**Surface energy and mean nearest-neighbour distance across films that contain thallium, calculated values**

Below are the surface energy and mean nearest-neighbour distance for 12 films that contain thallium. All values come from PET-OMAD-S calculations that I ran in UPET.

| crystal | crystal structure | film | surface energy (J/m²) | mean nearest-neighbour distance (Å) |
|---|---|---|---|---|
| Tl3Pb(0001) | P6_3/mmc | 8.4 Å | 0.281 | 3.3418 |
| BaTl2(11-20) | P6_3/mmc | 5.2 Å | 0.588 | 3.2018 |
| KTlCl2(10-10) | P-3m1 | 11.2 Å | 0.148 | 3.0279 |
| Ba2TlPCl2(11-20) | P-6m2 | 8.9 Å | 0.334 | 2.9983 |
| TlBiTeSe(11-20) | R3m | 8.7 Å | 0.317 | 2.8622 |
| Na4TlBrCl4(11-20) | R-3m | 6.1 Å | 0.302 | 2.8063 |
| TlSe(101) | I4/mcm | 5.2 Å | 0.251 | 2.7931 |
| ScTlS2(11-20) | P6_3/mmc | 5.7 Å | 0.678 | 2.5800 |
| AlTlSeS(11-20) | R3m | 3.7 Å | 0.139 | 2.5301 |
| GaTlAsP(11-20) | P3m1 | 6.1 Å | 0.425 | 2.4400 |
| TlNi2Se2(101) | I4/mmm | 11.0 Å | 0.424 | 2.4399 |
| VTlO3(010) | Pbcm | 16.4 Å | 0.221 | 1.8918 |

Of all entries, Tl3Pb(0001) shows the largest mean nearest-neighbour distance (3.3418 Å), while VTlO3(010) shows the smallest mean nearest-neighbour distance (1.8918 Å). I see no clear relation between surface energy and mean nearest-neighbour distance in this table.